The volume per atom and density listed here for 8 crystals of two elements are calculated values. We obtained them with PBE in VASP.

\begin{tabular}{lrrr}
\hline
crystal & structure & volume per atom (Å³) & density (g/cm³) \\
\hline
NbAl2 & fluorite & 20.315 & 4.00 \\
SrZn2 & cubic Laves & 23.167 & 5.22 \\
YNb & CsCl type & 23.463 & 6.43 \\
InPb & I-4m2 & 30.839 & 8.67 \\
TiTa & Pmmn & 17.928 & 10.60 \\
Ru3Mo2 & R-3m & 14.652 & 11.22 \\
TiAu & P-6m2 & 17.616 & 11.54 \\
AuPd & R-3m & 16.585 & 15.19 \\
\hline
\end{tabular}

InPb has the largest volume per atom in the table, at 30.839 Å³. The smallest volume per atom belongs to Ru3Mo2, at 14.652 Å³. As a rule, the volume per atom is smaller where the density is higher. This is a tendency, not a strict law. InPb and NbAl2 are an example where the tendency fails: the density of InPb is higher (8.67 g/cm³ against 4.00 g/cm³), and still its volume per atom, 30.839 Å³, is larger than the 20.315 Å³ found for NbAl2. For InPb the volume per atom is larger than for NbAl2, but the atoms are heavier on average (161.01 u against 48.96 u). That is why InPb ends up the denser one.